Each row is one of 10 lithium-doped crystals. The density of states near the Fermi level, distance to the site's neighbours and change in volume per atom come from calculations with r2SCAN. The program was VASP 6.6.1.

| crystal | crystal structure | defect | DOS within 0.4 eV of the Fermi level (states/eV per atom) | mean distance to neighbours (Å) | change in volume (%) |
|---|---|---|---|---|---|
| ZnGeH6 | R-3 | Li-doped, cell of 32 atoms | 0.1 | 1.9567 | -9.55 |
| SnC | R-3m | Li-doped, cell of 28 atoms | 0.1 | 2.2520 | -0.39 |
| Si7C | P-43m | Li-doped, cell of 32 atoms | 0.2 | 2.0255 | -0.60 |
| Si2GeC | Pmm2 | Li-doped, cell of 32 atoms | 0.3 | 2.3497 | -3.86 |
| AlAg | P3m1 | Li-doped, cell of 32 atoms | 0.3 | 2.8879 | -0.51 |
| SrCu2As2 | I4/mmm | Li-doped, cell of 25 atoms | 0.3 | 2.5326 | 0.41 |
| GeSb2Te4 | R-3m | Li-doped, cell of 28 atoms | 0.4 | 2.9432 | -0.81 |
| LaMgNi4 | F-43m | Li-doped, cell of 24 atoms | 0.8 | 2.9627 | -0.97 |
| YZn | CsCl type | Li-doped, cell of 32 atoms | 0.8 | 3.1535 | 0.64 |
| Ta3Nb | Fm-3m | Li-doped, cell of 32 atoms | 1.2 | 2.8075 | -0.69 |

Here density of states near the Fermi level and distance to the site's neighbours mostly rise together. A higher density of states near the Fermi level usually comes with a larger distance to the site's neighbours. Li-doped Ta3Nb and Li-doped GeSb2Te4 break the pattern. With 1.2 states/eV per atom against 0.4 states/eV per atom, Li-doped Ta3Nb has the higher density of states near the Fermi level. Its distance to the site's neighbours of 2.8075 Å is smaller than the 2.9432 Å of Li-doped GeSb2Te4. Split the table in two. The 3 crystals that contain carbon have a mean density of states near the Fermi level of 0.2 states/eV per atom. The others have a mean of 0.6 states/eV per atom.